The following table holds 9 ruthenium vacancies. For each of them the density of states near the Fermi level and outward shift of the neighbours were calculated with PBEsol, and the program used was VASP.

| crystal | crystal structure | defect | DOS within 0.4 eV of the Fermi level (states/eV per atom) | mean outward shift of neighbours (Å) |
|---|---|---|---|---|
| YRu2Si2 | I4/mmm | Ru vacancy, cell of 24 atoms | 0.6 | -0.135 |
| TiNbRu2 | P4/mmm | Ru vacancy, cell of 31 atoms | 0.7 | -0.089 |
| Al6CoNi2Ru3 | P-3m1 | Ru vacancy (site 2 of 2), cell of 35 atoms | 0.3 | -0.084 |
| IrRu5 | R32 | Ru vacancy (next to 3 Ir and 9 Ru), cell of 23 atoms | 0.9 | -0.022 |
| Ru3Re | P6_3/mmc | Ru vacancy, cell of 23 atoms | 0.8 | -0.018 |
| TaNbRu6 | P4/mmm | Ru vacancy (next to 4 Nb and 8 Ru), cell of 31 atoms | 1.1 | -0.009 |
| Ba3ZnRu2O9 | P-3m1 | Ru vacancy, cell of 29 atoms | 0.6 | 0.169 |
| RuPbO4 | P-42_1m | Ru vacancy, cell of 23 atoms | 0.4 | 0.246 |
| RuC2 | Pmmn | Ru vacancy, cell of 23 atoms | 0.5 | 0.332 |

The density of states near the Fermi level is highest for the Ru vacancy in TaNbRu6, at 1.1 states/eV per atom, and lowest for the Ru vacancy in Al6CoNi2Ru3, at 0.3 states/eV per atom. For these crystals, the density of states near the Fermi level does not rise or fall in any regular way with the outward shift of the neighbours.